We take 12 point defects in crystals that contain sodium and compare their maximum atomic spin moment and maximum gap near the Fermi level, calculated with PBEsol using SIESTA. Structure relaxation was done first, with r2SCAN, and the values here build on those structures.

| crystal | crystal structure | defect | max. spin moment of an atom (μB) | max. gap near the Fermi level (eV) |
|---|---|---|---|---|
| BaNaZrNbO6 | F-43m | O interstitial, cell of 31 atoms | 1.3 | 0.63 |
| NaCrSe2 | R-3m | 14.3% Mg | 3.0 | 0.78 |
| Na3AsSe3 | R3c | Ge-doped, cell of 28 atoms | 0.3 | 0.87 |
| Na2TaO3 | C2/m | Pb-doped, cell of 36 atoms | 0.1 | 1.27 |
| Na3CaYSe4 | P-43m | Ti-doped, cell of 36 atoms | 1.0 | 1.66 |
| Na4AgCl5 | Immm | Te-doped, cell of 30 atoms | 0.4 | 2.11 |
| K3NaCr2O8 | P-3m1 | Sr-doped, cell of 28 atoms | 0.5 | 2.74 |
| Cs2NaLaCl6 | Fm-3m | Te-doped, cell of 30 atoms | 0.8 | 3.18 |
| NaLaZr2O6 | Imm2 | Na-on-La antisite, cell of 40 atoms | 0.3 | 3.63 |
| Na2TaNbO6 | C2 | Na vacancy (site 2 of 2), cell of 29 atoms | 0.1 | 3.74 |
| Na2MoO4 | spinel | Na vacancy, cell of 27 atoms | 0.1 | 4.27 |
| Na2SO4 | Fddd | Na vacancy, cell of 41 atoms | 0.1 | 5.30 |

Looking at maximum gap near the Fermi level, the range runs from 0.63 eV for the O interstitial in BaNaZrNbO6 up to 5.30 eV for the Na vacancy in Na2SO4. On the whole, the crystals with a larger maximum atomic spin moment are the ones with a smaller maximum gap near the Fermi level.

Te-doped Cs2NaLaCl6 breaks this: its maximum atomic spin moment is larger than that of Pb-doped Na2TaO3, 0.8 μB against 0.1 μB, yet its maximum gap near the Fermi level is larger, 3.18 eV against 1.27 eV. The mean maximum gap near the Fermi level is 1.10 eV for the 3 crystals that contain selenium and 2.99 eV for all the others.